The table lists minimum optical phonon frequency, maximum zone-centre phonon frequency without LO shift, bulk modulus and density for 7 crystals of space group Pm, calculated with MACE-MPA-0 in MACE.

```
crystal     min. optical phonon at Γ (cm⁻¹)  max. phonon at Γ, no LO shift (cm⁻¹)  bulk modulus (GPa)  density (g/cm³)
TaNbVN3                                 102                                566.66               321.7              9.9
Ta4NbMo3C4                               78                                569.02               270.3             12.0
Nb3Ni4WSi4                              100                                386.03               215.8              8.4
ZrHfSi2                                  70                                353.92               153.1              7.8
ScGa3In4N8                               66                                635.53               120.5              6.0
Zn3Ag3GeSn                               35                                146.94                55.9              8.1
Mn2ZnCdS4                                50                                297.30                50.2              3.8
```

A higher bulk modulus generally goes with a higher minimum optical phonon frequency here, though not in every case. One exception: the bulk modulus of Ta4NbMo3C4 is higher than that of Nb3Ni4WSi4, 270.3 GPa against 215.8 GPa, yet its minimum optical phonon frequency, 78 cm⁻¹, is lower than 100 cm⁻¹. Of all entries, TaNbVN3 has the highest bulk modulus, 321.7 GPa, and Mn2ZnCdS4 the lowest bulk modulus, 50.2 GPa.